**Crystals of three elements: density, maximum zone-centre phonon frequency without LO shift and transverse speed of sound**

The following table reports calculated density, maximum zone-centre phonon frequency without LO shift and transverse speed of sound for 8 crystals of three elements. The calculations were made with EAM, and LAMMPS was used throughout.

| crystal | density (g/cm³) | max. phonon at Γ, no LO shift (cm⁻¹) | transverse speed of sound (km/s) |
|---|---|---|---|
| FeNi2Cu (R3m) | 8.671 | 299.4 | 2.63 |
| MgZr2Ti (P4/mmm) | 4.998 | 289.3 | 2.56 |
| CoNi2Pd3 (Amm2) | 10.367 | 242.2 | 2.13 |
| ZrW2Mo (P2/m) | 13.546 | 265.6 | 2.79 |
| Al2Cu2Ag (R3m) | 6.395 | 274.6 | 2.33 |
| Ti3Cu7Mo3 (R3m) | 7.945 | 355.0 | 2.67 |
| FeNiPd2 (P2/m) | 10.258 | 254.7 | 2.21 |
| FeAgPd6 (P4/mmm) | 11.405 | 219.8 | 2.06 |

In general, a higher maximum zone-centre phonon frequency without LO shift is accompanied by a higher transverse speed of sound, though the relation is not strict. An exception is found in FeNi2Cu and ZrW2Mo. The maximum zone-centre phonon frequency without LO shift of FeNi2Cu is higher (299.4 cm⁻¹ against 265.6 cm⁻¹), but its transverse speed of sound, at 2.63 km/s, is lower than that of ZrW2Mo, at 2.79 km/s. At the upper end of the range in transverse speed of sound stands ZrW2Mo, with 2.79 km/s. At the lower end stands FeAgPd6, with 2.06 km/s. A mean transverse speed of sound of 2.13 km/s is found for the 3 crystals that contain palladium, and one of 2.60 km/s for all other crystals in the table.